# Crystals of space group P-43m compared by transverse speed of sound, estimated Vickers hardness and elastic constant C12

This entry covers 19 crystals of space group P-43m. Their transverse speed of sound, estimated Vickers hardness and elastic constant C12 come from MACE-MPA-0 calculations run in MACE 0.3.16.

```
crystal,transverse speed of sound (km/s),estimated Vickers hardness (GPa),C12 (GPa)
GaB3Sb4,2.5,6,69.55
Ga3BAs4,2.7,6,55.01
Si7Sn,3.7,6,61.02
In4Sb3P,1.8,3,37.27
SnC7,4.7,18,163.82
GaB3P4,4.2,9,94.71
B4PN3,5.7,16,178.51
Si3SnC4,5.1,18,123.37
Al4Sb3P,2.7,4,45.06
Al4SbAs3,2.8,5,58.31
Si3Ge5,3.2,7,55.80
Si3Sn5,2.0,3,49.46
In4PN3,2.5,6,92.73
Ge3Sn5,1.6,2,35.27
Ge5Sn3,2.0,3,43.14
Ge7C,2.3,4,65.19
GeSn4C3,2.5,6,85.39
Si7C,4.0,6,65.64
Ge5C3,3.3,9,149.71
```

The highest transverse speed of sound belongs to B4PN3, and the lowest to Ge3Sn5. Crystals with a higher transverse speed of sound mostly have a higher estimated Vickers hardness as well. Al4SbAs3 and GaB3Sb4 go against this: Al4SbAs3 has a transverse speed of sound of 2.8 km/s and GaB3Sb4 one of 2.5 km/s, but the estimated Vickers hardness is 5 GPa for Al4SbAs3 and 6 GPa for GaB3Sb4, so that of Al4SbAs3 is lower. The same break in the trend shows up for Si7C and Si3Ge5. Although Si7C has the higher transverse speed of sound of the two (4.0 km/s versus 3.2 km/s), its estimated Vickers hardness (6 GPa) is lower than that of Si3Ge5 (7 GPa).